Calculated band gaps for crystals of space group R3m

The table lists 13 crystals of space group R3m together with their band gaps, as calculated with LDA in PySCF. The crystal structures were relaxed beforehand with PBEsol. The mean atomic mass in the table follows from the formula alone, so no calculation was needed for it.

| crystal | mean atomic mass (u) | band gap (eV) |
|---|---|---|
| CdHgTeS | 118 | 0.000 |
| SiGe2Pb | 95 | 0.000 |
| SiSn2Pb | 118 | 0.000 |
| AgBiTe2 | 143 | 0.273 |
| SnPb4Te4Se | 154 | 0.377 |
| GeTe | 100 | 0.402 |
| AlBAs2 | 47 | 0.406 |
| Cd2SnPb2S5 | 92 | 0.492 |
| Si4SnC5 | 29 | 0.903 |
| HfSiC2 | 58 | 1.123 |
| Al2AsP | 40 | 1.368 |
| Si3GeSn2N8 | 36 | 1.625 |
| Cs4SnTeS3 | 97 | 1.635 |

The band gap barely separates Si3GeSn2N8 from Cs4SnTeS3, at 1.625 eV and 1.635 eV, while the mean atomic mass does, at 36 u and 97 u. On the whole, the mean atomic mass goes down as the band gap goes up, although some crystals may not fit the trend. Cs4SnTeS3 and AlBAs2 go against this. The band gap of Cs4SnTeS3 is larger (1.635 eV versus 0.406 eV), but its mean atomic mass, 97 u, is higher than the 47 u of AlBAs2. Averaged over the 4 crystals that contain lead, the band gap is 0.217 eV. The other crystals average 0.859 eV.